**Results for crystals that contain oxygen: volume per atom and formation energy**

For 14 crystals that contain oxygen, the table gives the volume per atom and formation energy as calculated with r2SCAN in VASP 6.6.1. The mean atomic mass requires no calculation of the crystal. It follows from the formula alone.

```
crystal            structure  mean atomic mass (u)  volume per atom (Å³)  formation energy (eV/atom)
Ca3MgO4                 Pmmm                  26.1                 12.83                       −3.10
Mg2ZnO3                 C2/m                  27.0                  9.42                       −2.55
MgZnO2                  P4mm                  30.4                  9.53                       −2.30
SrNi2O6                P-31m                  33.4                 12.23                       −1.19
Ca2AlBiO6              Fm-3m                  41.2                 12.04                       −2.42
NaTi2BiO6             P4/mmm                  42.4                 11.61                       −2.64
ScTi2AuO6              I-42m                  43.4                 10.92                       −2.69
CdGe2SnO7                 C2                  44.4                 12.96                       −1.77
LaScO3      cubic perovskite                  46.4                 13.33                       −3.69
SnO2                    Pbca                  50.2                 12.69                       −1.84
Ba3HfTi2O9             P-3m1                  55.3                 13.30                       −3.55
HfO2                   Fd-3m                  70.2                 29.77                       −3.53
GaInAu2O4               C2/m                  80.3                 13.41                       −1.25
CdHgO2                P4/nmm                  86.2                 13.87                       −0.75
```

The largest volume per atom in the table belongs to HfO2, the smallest volume per atom to Mg2ZnO3. In most cases, where the mean atomic mass is higher, the volume per atom is larger too. Compare ScTi2AuO6 and Ca3MgO4: the first has the higher mean atomic mass, 43.4 u against 26.1 u, but its volume per atom is smaller, 10.92 Å³ against 12.83 Å³.